A table of crystals of space group I-4m2 and their minimum direct gaps

We calculated the minimum direct gaps for 14 crystals of space group I-4m2 with G0W0@PBEsol in VASP, and the results are listed below. A different method, PBEsol, was used earlier to relax the crystal structures. One column is different from the rest: the mean atomic mass follows from the formula and is not a calculated result.

| crystal | mean atomic mass (u) | minimum direct gap (eV) |
|---|---|---|
| Al2GaN3 | 27.62 | 4.7 |
| MgZn2O3 | 33.84 | 3.0 |
| ZrTiO4 | 33.85 | 4.2 |
| LaTaSi2O8 | 42.00 | 5.1 |
| TaAlO4 | 45.32 | 4.4 |
| AlGa2AsP2 | 50.55 | 2.2 |
| ZrHfO4 | 55.62 | 6.2 |
| YTaO4 | 55.64 | 4.7 |
| Al2GaAs3 | 58.08 | 2.0 |
| LaTaO4 | 63.98 | 4.6 |
| AlGa2As3 | 65.20 | 1.7 |
| Al2GaSb2As | 73.69 | 1.0 |
| AlGa2Sb3 | 88.62 | 1.0 |
| AlIn2Sb3 | 103.65 | 0.8 |

There is a tendency here: a higher mean atomic mass usually goes along with a smaller minimum direct gap. Here is one case that does not fit: the mean atomic mass is 55.62 u for ZrHfO4 and 33.84 u for MgZn2O3, while the minimum direct gap is 6.2 eV for ZrHfO4 and 3.0 eV for MgZn2O3, so ZrHfO4 has the larger minimum direct gap of the two. Of all the crystals in the table, ZrHfO4 has the largest minimum direct gap, 6.2 eV, and AlIn2Sb3 has the smallest, 0.8 eV.

Keep in mind that calculations like these don't tell us whether all of these crystals can actually be made. Some of them exist only on paper.